# Crystals of space group P4/mmm: elastic constant C13, elastic constant C33 and shear modulus

The table lists the elastic constant C13, elastic constant C33 and shear modulus of 9 crystals of space group P4/mmm, calculated with MACE-MPA-0 in MACE.

```
crystal    C13 (GPa)  C33 (GPa)  shear modulus (GPa)
BaYAg2O5        73.0         61                 27.7
NaGdGa6         31.2         69                 25.2
ZnCuTe2         33.1         96                 22.1
ZrZnSeO2        30.9         96                 35.0
LaV2AgO6       155.5        248                 59.8
BaSrGe2O6      108.2        250                108.7
Co7Cu          155.1        269                 93.5
Al2Os6C        259.1        316                 69.6
LiYHf2O6       100.0        345                 67.1
```

Of all the entries, BaSrGe2O6 has the highest shear modulus, at 108.7 GPa. The lowest shear modulus, 22.1 GPa, is found for ZnCuTe2. Where the shear modulus is higher, the elastic constant C33 is mostly higher too. Compare BaSrGe2O6 with LiYHf2O6: the shear modulus is 108.7 GPa against 67.1 GPa, so higher for BaSrGe2O6, while the elastic constant C33 of BaSrGe2O6 is lower, 250 GPa against 345 GPa.